The table below lists the Debye temperature, Poisson's ratio, volume per atom and Young's modulus of 14 crystals of space group I4/mmm, calculated with PET-MAD-S 1.6 in UPET. The calculations say nothing about whether all of these crystals can be made. Some of them have not been made and exist only as proposals.

```
crystal     elastic Debye temperature (K)  Poisson's ratio  volume per atom (Å³)  Young's modulus (GPa)
Sc2AlGaN4                          865.31           0.1956                  10.2                 385.46
Zr2TaC2N                           580.72           0.2225                  12.2                 366.79
Cu5Ag3                             302.54           0.3259                  13.7                 121.16
V3Pd2                              346.65           0.3538                  13.9                 146.47
TaV6                               256.74           0.4057                  14.2                  77.60
TiMo2                              392.62           0.3028                  16.0                 191.25
TaAs2                              374.92           0.2077                  16.7                 224.88
Nb2W3                              300.52           0.3086                  16.8                 203.92
Na3Sb                              225.72           0.2598                  25.7                  31.44
Ca2As                              353.86           0.2030                  27.1                  79.68
SnPb4Se5                           186.33           0.2943                  29.2                  58.93
Pb8Te4Se3S                         162.47           0.2921                  32.2                  49.13
SnPb4Te5                           166.04           0.2768                  34.6                  51.72
Rb2CdI2Cl2                         138.76           0.3088                  36.3                  19.82
```

Of the crystals in the table, Rb2CdI2Cl2 has the largest volume per atom (36.3 Å³) and Sc2AlGaN4 the smallest (10.2 Å³). In most cases, a crystal with a higher Debye temperature has a smaller volume per atom. The tendency does not hold for Ca2As and TaV6. Although the Debye temperature of Ca2As is higher (353.86 K, compared with 256.74 K), its volume per atom of 27.1 Å³ is larger than the 14.2 Å³ of TaV6.